The following table gives the calculated band gap, static permittivity and electronic permittivity of 6 crystals that contain chlorine. The calculations were carried out with PBEsol in VASP.

```
crystal,structure,band gap (eV),static relative permittivity,electronic relative permittivity
Li3ClO,Pm-3m,4.7,15.24,3.2
Rb4ICl3,Pm-3m,4.3,7.29,2.5
K2PtCl6,P4/mnc,1.7,8.07,3.5
LaBr2Cl,Pm,3.4,9.58,4.4
MgCl2,Pnnm,4.8,7.87,3.1
La2Br5Cl,Pm,3.3,9.62,4.5
```

The band gap ranges from 1.7 eV for K2PtCl6 to 4.8 eV for MgCl2. In general, a higher electronic permittivity is accompanied by a smaller band gap, although the relation is not strict. The tendency does not hold for Li3ClO and Rb4ICl3. Here Li3ClO has the higher electronic permittivity (3.2, against 2.5 for Rb4ICl3), but its band gap, 4.7 eV, is larger than the 4.3 eV found for Rb4ICl3.

It is known that PBEsol usually gives band gaps smaller than those found by measurement.